## Results for crystals that contain silicon: density and volume per atom

The following table contains calculated values of the density and volume per atom for 10 crystals that contain silicon. The calculations were performed in SIESTA 5.4.2 with revPBE. Unlike the other columns, the mean atomic mass derives from the chemical formula alone.

```
crystal                    mean atomic mass (u)  density (g/cm³)  volume per atom (Å³)
ZrNbSi4 (Amm2)                               49             5.08                  16.2
MoSi2 (P6_222)                               51             6.17                  13.7
ZrTi2PtSi4 (Pm)                              62             6.31                  16.3
Nb2Si3C5 (R3m)                               33             4.47                  12.3
ZrSi (CsCl type)                             60             5.31                  18.7
GeSiO3 (cubic perovskite)                    30             5.15                   9.6
TiCoSi (P-62m)                               45             5.65                  13.2
NbSiC2 (P6_3mc)                              36             4.76                  12.6
NiPtSiGe (Pmn2_1)                            89             9.84                  14.9
Nb2SiN (P4/mmm)                              57             6.64                  14.3
```

The largest volume per atom in the table belongs to ZrSi (18.7 Å³). The smallest belongs to GeSiO3 (9.6 Å³). The data indicate that volume per atom and mean atomic mass tend to increase together. A larger volume per atom is mostly accompanied by a higher mean atomic mass. This does not hold for ZrNbSi4 and Nb2SiN. The volume per atom is 16.2 Å³ for ZrNbSi4 and 14.3 Å³ for Nb2SiN, whereas the mean atomic mass is 49 u for ZrNbSi4 and 57 u for Nb2SiN, so that the mean atomic mass of ZrNbSi4 is lower. Averaged over the 3 crystals that contain zirconium, the volume per atom is 17.1 Å³. For the others, the average is 12.9 Å³.